This table covers 10 crystals of space group Cmcm. Their mean nearest-neighbour distance and density were obtained from calculations with GFN1-xTB in tblite. Unlike the other columns, the mean atomic mass derives from the formula rather than from the calculations.

```
crystal  mean nearest-neighbour distance (Å)  mean atomic mass (u)  density (g/cm³)
Sn                                     2.801                118.71             5.30
W3MoSe8                                2.526                106.60             9.29
Pd                                     2.676                106.42            10.81
Ge3Sn                                  2.500                 84.15             5.34
SiGe3                                  2.473                 61.49             4.30
SiGe2                                  2.461                 57.78             4.08
Si3Ge                                  2.432                 39.22             2.90
B3P2N                                  1.596                 18.06             2.29
B3PN2                                  1.537                 15.24             2.34
C                                      1.517                 12.01             3.31
```

The density is highest for Pd, with 10.81 g/cm³, and lowest for B3P2N, with 2.29 g/cm³. A higher density tends to go with a larger mean nearest-neighbour distance, although not in every case. One departure from the trend concerns W3MoSe8 and Sn. The density is 9.29 g/cm³ for W3MoSe8 and 5.30 g/cm³ for Sn, while the mean nearest-neighbour distance is 2.526 Å and 2.801 Å respectively, so the mean nearest-neighbour distance of W3MoSe8 is smaller.